## Survey of crystals that contain tin with respect to Fermi velocity and maximum zone-centre phonon frequency without LO shift

For 15 crystals that contain tin, the Fermi velocity and maximum zone-centre phonon frequency without LO shift were calculated with PBEsol using SIESTA. The results are collected in the following table.

| crystal | mean Fermi velocity (×10⁵ m/s) | max. phonon at Γ, no LO shift (cm⁻¹) |
|---|---|---|
| PtSn2 (fluorite) | 9.278 | 151.67 |
| InAgSn (half-Heusler) | 9.797 | 138.43 |
| RhSn (NiAs type) | 7.662 | 205.58 |
| Cu2AuSn (P4/mmm) | 10.727 | 193.40 |
| AgAu2Sn (P4/mmm) | 10.236 | 161.34 |
| InNi2Sn (Heusler) | 8.041 | 159.48 |
| Ti3Sn (Cu3Au type) | 2.052 | 247.61 |
| CdAuSn2 (P-3m1) | 8.600 | 178.96 |
| SiGeSn2 (P3m1) | 4.677 | 324.25 |
| InCu2Sn (Cmmm) | 10.581 | 189.69 |
| SnSb (rock salt) | 13.388 | 82.80 |
| NiPdSn2 (P-3m1) | 7.296 | 233.97 |
| PdSn (NiAs type) | 8.074 | 223.64 |
| InNiSn (half-Heusler) | 9.000 | 187.66 |
| InAuSn (half-Heusler) | 11.010 | 125.88 |

The Fermi velocity ranges from 2.052 ×10⁵ m/s for Ti3Sn to 13.388 ×10⁵ m/s for SnSb. Across the table, the Fermi velocity tends to decrease as the maximum zone-centre phonon frequency without LO shift increases, though not in every case. Not every pair follows the trend, however. Cu2AuSn has a higher maximum zone-centre phonon frequency without LO shift than InNi2Sn, with 193.40 cm⁻¹ compared with 159.48 cm⁻¹, but its Fermi velocity of 10.727 ×10⁵ m/s is higher than the 8.041 ×10⁵ m/s of InNi2Sn. The comparison of InCu2Sn with PtSn2 gives a further counterexample. Here InCu2Sn has the higher maximum zone-centre phonon frequency without LO shift (189.69 cm⁻¹ versus 151.67 cm⁻¹), and its Fermi velocity, at 10.581 ×10⁵ m/s, is nevertheless higher than the value of 9.278 ×10⁵ m/s for PtSn2.